Here are 9 crystals of three elements. The columns show volume per atom and electronic permittivity. These are calculated values. The method is PBEsol, and the program is VASP.

| crystal | volume per atom (Å³) | electronic relative permittivity |
|---|---|---|
| Al2AsP (Pmc2_1) | 21.65 | 9.0 |
| Mg2SnS3 (P-3m1) | 19.63 | 8.5 |
| HfSnO3 (P4mm) | 13.86 | 6.4 |
| Zr3TiO8 (P-4m2) | 10.76 | 6.3 |
| TiGe3O8 (C2/m) | 9.68 | 5.2 |
| TaSbO5 (Pm) | 13.78 | 4.7 |
| CsAgCl2 (P4/nmm) | 30.01 | 3.4 |
| Li4HCl3 (Pm-3m) | 14.92 | 3.2 |
| Cs2BrCl (Heusler) | 36.15 | 3.1 |

There is no clear trend between the electronic permittivity and the volume per atom. High and low values are mixed. The top value of the electronic permittivity belongs to Al2AsP: 9.0. The bottom value belongs to Cs2BrCl: 3.1. Split the table into two groups. The 3 crystals that contain chlorine have a mean electronic permittivity of 3.2. The rest average 6.7.